What follows are the calculated minimum direct gap and electron affinity of 12 films with (11-20) faces that contain nitrogen. The method was PBE, and the program was GPAW.

```json
[
  {"crystal": "AlGaAsN(11-20)", "crystal structure": "R3m", "film": "7.2 Å", "minimum direct gap (eV)": 0.45, "electron affinity (eV)": 4.47},
  {"crystal": "YScIn2N4(11-20)", "crystal structure": "–", "film": "7 Å, Y at the surface", "minimum direct gap (eV)": 1.19, "electron affinity (eV)": 3.01},
  {"crystal": "Sc2AlInN4(11-20)", "crystal structure": "P3m1", "film": "5.2 Å", "minimum direct gap (eV)": 1.21, "electron affinity (eV)": 3.23},
  {"crystal": "ZnSnN2(11-20)", "crystal structure": "R3m", "film": "3.4 Å", "minimum direct gap (eV)": 1.22, "electron affinity (eV)": 4.41},
  {"crystal": "Al2Ga2SbP2N(11-20)", "crystal structure": "–", "film": "8 Å, N at the surface", "minimum direct gap (eV)": 1.32, "electron affinity (eV)": 3.89},
  {"crystal": "MgSnN2(11-20)", "crystal structure": "P3m1", "film": "3.5 Å", "minimum direct gap (eV)": 1.34, "electron affinity (eV)": 4.29},
  {"crystal": "In2PN(11-20)", "crystal structure": "P3m1", "film": "3.9 Å", "minimum direct gap (eV)": 1.62, "electron affinity (eV)": 3.82},
  {"crystal": "ScAlN2(11-20)", "crystal structure": "P3m1", "film": "5.0 Å", "minimum direct gap (eV)": 1.75, "electron affinity (eV)": 2.56},
  {"crystal": "MgSiN2(11-20)", "crystal structure": "P3m1", "film": "6.2 Å", "minimum direct gap (eV)": 1.86, "electron affinity (eV)": 3.11},
  {"crystal": "YAl3N4(11-20)", "crystal structure": "P3m1", "film": "6.5 Å", "minimum direct gap (eV)": 2.18, "electron affinity (eV)": 2.39},
  {"crystal": "AlBN2(11-20)", "crystal structure": "–", "film": "7 Å, N at the surface", "minimum direct gap (eV)": 2.48, "electron affinity (eV)": 2.51},
  {"crystal": "CaCN2(11-20)", "crystal structure": "R-3m", "film": "7.4 Å", "minimum direct gap (eV)": 3.18, "electron affinity (eV)": 1.67}
]
```

Of all the crystals here, CaCN2(11-20) has the largest minimum direct gap, at 3.18 eV. AlGaAsN(11-20) has the smallest, at 0.45 eV. As a rule, the electron affinity is smaller where the minimum direct gap is larger. MgSnN2(11-20) and YScIn2N4(11-20) go against this tendency. MgSnN2(11-20) has the larger minimum direct gap, 1.34 eV against 1.19 eV. Yet its electron affinity is larger, 4.29 eV against 3.01 eV. One more pair runs against the pattern, Al2Ga2SbP2N(11-20) and Sc2AlInN4(11-20). Of the two, Al2Ga2SbP2N(11-20) has the larger minimum direct gap, 1.32 eV against 1.21 eV. Its electron affinity is still larger, at 3.89 eV compared with 3.23 eV for Sc2AlInN4(11-20). By minimum direct gap, Sc2AlInN4(11-20) and ZnSnN2(11-20) are close to twins, at 1.21 eV and 1.22 eV. By electron affinity, they are clearly apart, at 3.23 eV and 4.41 eV.